## The substitution energy, distance to the site's neighbours and change in volume per atom of cadmium-doped crystals

Each row of the table is one of 8 cadmium-doped crystals. The columns give the substitution energy, distance to the site's neighbours and change in volume per atom from PET-MAD-S 1.6 calculations. UPET was used for all of them.

| crystal | crystal structure | defect | substitution energy (eV) | mean distance to neighbours (Å) | change in volume (%) |
|---|---|---|---|---|---|
| TiAg | P4/nmm | Cd-doped, cell of 32 atoms | -0.1 | 2.939 | 0.31 |
| Au | bcc | Cd-doped, cell of 32 atoms | -0.5 | 2.866 | 0.29 |
| AlAs | NiAs type | Cd-doped, cell of 48 atoms | 0.8 | 2.762 | 1.04 |
| Al2AsP | R3m | Cd-doped, cell of 28 atoms | 1.6 | 2.564 | 1.42 |
| NaNbO3 | R3c | Cd-doped, cell of 40 atoms | 2.3 | 2.414 | -0.24 |
| Pd5GeSn | P4/mmm | Cd-doped, cell of 28 atoms | 0.5 | 2.855 | -0.08 |
| Cu2ZnSnS4 | I-4 | Cd-doped, cell of 32 atoms | 0.3 | 2.503 | -0.01 |
| In | bcc | Cd-doped, cell of 32 atoms | 0.1 | 3.170 | -0.42 |

The range of the distance to the site's neighbours runs from 2.414 Å for Cd-doped NaNbO3 to 3.170 Å for Cd-doped In. A higher substitution energy usually means a smaller distance to the site's neighbours in this table. The link is a tendency, not an exact one. Cd-doped AlAs and Cd-doped Cu2ZnSnS4 do not fit the tendency. Cd-doped AlAs has a higher substitution energy (0.8 eV, against 0.3 eV for Cd-doped Cu2ZnSnS4). Its distance to the site's neighbours is larger all the same (2.762 Å, against 2.503 Å). The defects are neutral. Their energies are for atoms exchanged with the pure elements.